I ran PBEsol calculations in Quantum ESPRESSO for 15 crystals that contain gallium, and the table gives the band gap and formation energy that came out of them. The mean atomic mass is not a result of the calculations. It follows from the formula.

| crystal | band gap (eV) | mean atomic mass (u) | formation energy (eV/atom) |
|---|---|---|---|
| BaGa2Si2O8 (P-3) | 4.232 | 35 | -2.610 |
| Li2AlGaO4 (Pmn2_1) | 3.767 | 22 | -2.413 |
| Al2GaBiO6 (Pm) | 2.339 | 43 | -2.186 |
| YSc3GaN5 (R3m) | 0.285 | 36 | -1.620 |
| YSc2Ga4InN8 (I-4m2) | 1.459 | 43 | -0.831 |
| AlGaS3 (C2/m) | 0.815 | 39 | -0.801 |
| Zn2GaAgS4 (Aem2) | 0.692 | 55 | -0.649 |
| Ga4SbN3 (P3m1) | 0.000 | 55 | -0.331 |
| GaIn3As3P (Pm) | 0.000 | 84 | -0.219 |
| AlGaIn8As10 (Pm) | 0.000 | 88 | -0.211 |
| Ga2Sb2P3Cl3 (Pmm2) | 0.000 | 58 | -0.201 |
| AlGaSb2N4 (P3m1) | 0.000 | 50 | -0.098 |
| Al2GaIn2Sb5 (Cm) | 0.320 | 96 | -0.096 |
| Ga3InB2As6 (P3m1) | 0.000 | 66 | 0.038 |
| Na3Ga2Tl3N6 (P-6) | 0.000 | 65 | 0.420 |

As a tendency, the band gap falls as the formation energy rises in this table. The tendency does not hold for Al2GaIn2Sb5 and Ga4SbN3. The formation energy of Al2GaIn2Sb5 is -0.096 eV/atom and that of Ga4SbN3 is -0.331 eV/atom, but the band gap of Al2GaIn2Sb5, 0.320 eV, is larger than the 0.000 eV of Ga4SbN3.